For 8 crystals of space group Pmn2_1 that contain sulfur we calculated the mean nearest-neighbour distance, lattice parameter c and band gap with LDA in VASP, and the results are in the table below.

```
crystal  mean nearest-neighbour distance (Å)  c (Å)  band gap (eV)
TaSO                                    2.10  5.171           0.00
IrBiS                                   2.46  6.114           0.00
CrCS                                    1.79  4.262           0.00
IrWS                                    2.33  4.948           0.00
NbIrS                                   2.40  5.109           0.38
IrSbS                                   2.44  6.008           0.45
IrAsS                                   2.35  5.768           0.86
IrPS                                    2.23  5.626           1.14
```

On the whole, the lattice parameter c and the mean nearest-neighbour distance go up together: a larger lattice parameter c tends to come with a larger mean nearest-neighbour distance. The trend breaks for TaSO and IrWS. TaSO has a lattice parameter c of 5.171 Å and IrWS one of 4.948 Å, yet the mean nearest-neighbour distance is 2.10 Å for TaSO and 2.33 Å for IrWS, so smaller for TaSO.